# Crystals that contain iodine: band gap and density

Below are 12 crystals that contain iodine with their band gap and density, each calculated with PBEsol using the unnamed plane-wave code.

| crystal | structure | band gap (eV) | density (g/cm³) |
|---|---|---|---|
| KLiIBr | R3m | 3.584 | 3.478 |
| AlI | NiAs type | 0.000 | 4.010 |
| Na2PdI6 | Fm-3m | 0.000 | 4.760 |
| KAg2I3 | Cmcm | 2.025 | 4.879 |
| Cu2IBr | P3m1 | 0.572 | 5.764 |
| Zn2PI | P-6m2 | 0.000 | 5.869 |
| InPbI3 | Cmcm | 1.642 | 5.964 |
| TlAg2I3 | Cmcm | 2.022 | 6.361 |
| CdSnSbI | Pmmn | 0.000 | 6.700 |
| PtI2 | P2_1/c | 0.988 | 7.808 |
| FeSbI | Pmn2_1 | 0.230 | 7.954 |
| Th2BiIO2 | P4mm | 0.000 | 10.475 |

For Zn2PI and InPbI3, the density is close (5.869 g/cm³, 5.964 g/cm³), while the band gap is not (0.000 eV, 1.642 eV). No clear trend links density and band gap across these crystals.